# Data set: change in volume per atom and distance to the site's neighbours of point defects in crystals that contain silicon

Included here are 8 point defects in crystals that contain silicon, each with its change in volume per atom and distance to the site's neighbours. The calculations were carried out in GPAW at the PBEsol level.

```
crystal     crystal structure                                        defect  change in volume (%)  mean distance to neighbours (Å)
PdPtIr2Si4                 Pm                                        25% In                 7.732                            2.720
CoNiSi2Ge2                R3m                    Al-doped, cell of 24 atoms                 4.679                            2.540
Co2NiSi6                P-3m1                                      4.17% In                 2.112                            2.462
SiGe2                    F222  5% As, −1% biaxial strain in the (110) plane                 0.195                            2.437
SiGe5C2                  P3m1                    Ga-doped, cell of 32 atoms                -0.422                            2.350
Si2Ge                    C2/m                     P-doped, cell of 24 atoms                -0.920                            2.364
SiGe3Sn4                 P3m1                    Ga-doped, cell of 32 atoms                -1.671                            2.485
Si3Ge2C                  Imm2                                         25% P                -2.510                            2.321
```

Sorting the table by distance to the site's neighbours shows that the change in volume per atom is mostly larger where the distance to the site's neighbours is larger, though not in every case. Ga-doped SiGe3Sn4 and SiGe2 with 5% As go against this tendency. The distance to the site's neighbours of Ga-doped SiGe3Sn4 is larger (2.485 Å compared with 2.437 Å), but its change in volume per atom, at -1.671 %, is smaller than the 0.195 % of SiGe2 with 5% As. Of the crystals listed, Si3Ge2C with 25% P has the smallest distance to the site's neighbours (2.321 Å) and PdPtIr2Si4 with 25% In the largest (2.720 Å).